### Table of volume per atom, formation energy and density: crystals of three elements

We ran PBE calculations in VASP for 10 crystals of three elements, and the table shows the resulting volume per atom, formation energy and density. Keep in mind that the mean atomic mass comes from the chemical formula, not from the calculations.

| crystal | mean atomic mass (u) | volume per atom (Å³) | formation energy (eV/atom) | density (g/cm³) |
|---|---|---|---|---|
| SiGeO4 (Pmma) | 27.5 | 19.192 | −2.14 | 2.4 |
| Mg5Te3Se2 (R3m) | 66.2 | 31.287 | −1.00 | 3.5 |
| CaCuP (P6_3/mmc) | 44.9 | 18.698 | −0.88 | 4.0 |
| GaIn3S6 (R3) | 60.7 | 21.821 | −0.50 | 4.6 |
| In5AsP4 (Imm2) | 77.3 | 27.036 | −0.23 | 4.7 |
| NbSi3C4 (Cmmm) | 28.2 | 9.317 | 0.40 | 5.0 |
| Ga3InAs4 (Cm) | 78.0 | 25.222 | −0.29 | 5.1 |
| GaIn2Sb3 (C222_1) | 110.8 | 34.230 | −0.13 | 5.4 |
| Mn3AlC (Pm-3m) | 40.8 | 10.974 | −0.24 | 6.2 |
| AlIn5Ni2 (P2/m) | 89.8 | 20.617 | 0.09 | 7.2 |

If you sort by formation energy, NbSi3C4 comes out on top with 0.40 eV/atom, while SiGeO4 sits at the bottom with −2.14 eV/atom. On the whole, density and formation energy rise together here: a higher density usually comes with a higher formation energy.

One exception is Mn3AlC. Its density is higher than that of NbSi3C4 (6.2 g/cm³ against 5.0 g/cm³), yet its formation energy is lower (−0.24 eV/atom against 0.40 eV/atom). The same happens with Ga3InAs4 and In5AsP4. Although Ga3InAs4 has a higher density than In5AsP4 (5.1 g/cm³ versus 4.7 g/cm³), its formation energy of −0.29 eV/atom is lower than that of In5AsP4, which is −0.23 eV/atom.

Measured volumes are usually a little smaller than those from PBE, so measured densities are usually a little higher.